Crystals of space group Pmm2: band gaps

For 8 crystals of space group Pmm2, the band gaps were calculated with mBJ using VASP, and the results are collected in the table below. Before these calculations, all structures were relaxed using PBE. The mean atomic mass is determined by the formula and does not depend on the calculations.

```
crystal      mean atomic mass (u)  band gap (eV)
ZrHf3O8                     62.89           5.59
SrHf2SnO6                   65.93           3.95
Ca2TaBiO6                   56.61           2.91
MgCdSeS                     61.94           2.85
Sr2TaBiO6                   66.12           2.74
Ba2TaBiO6                   76.06           2.74
Mg2Hg2Te3Se                113.95           1.19
SiGe7                       67.06           0.47
```

If the crystals are compared in pairs, the one with the larger band gap usually has the lower mean atomic mass. The trend does not hold everywhere. Compare ZrHf3O8 and Ca2TaBiO6, with a band gap of 5.59 eV and 2.91 eV respectively. Although ZrHf3O8 has the larger band gap, its mean atomic mass of 62.89 u is higher than the 56.61 u found for Ca2TaBiO6. Of the crystals in the table, 5 contain oxygen. Their mean band gap is 3.59 eV, whereas that of the rest is 1.50 eV. The largest band gap here is that of ZrHf3O8, 5.59 eV, and the smallest is found for SiGe7, 0.47 eV.

Not all of these crystals are necessarily obtainable in practice. Some exist only on paper, and calculations like these cannot settle the question.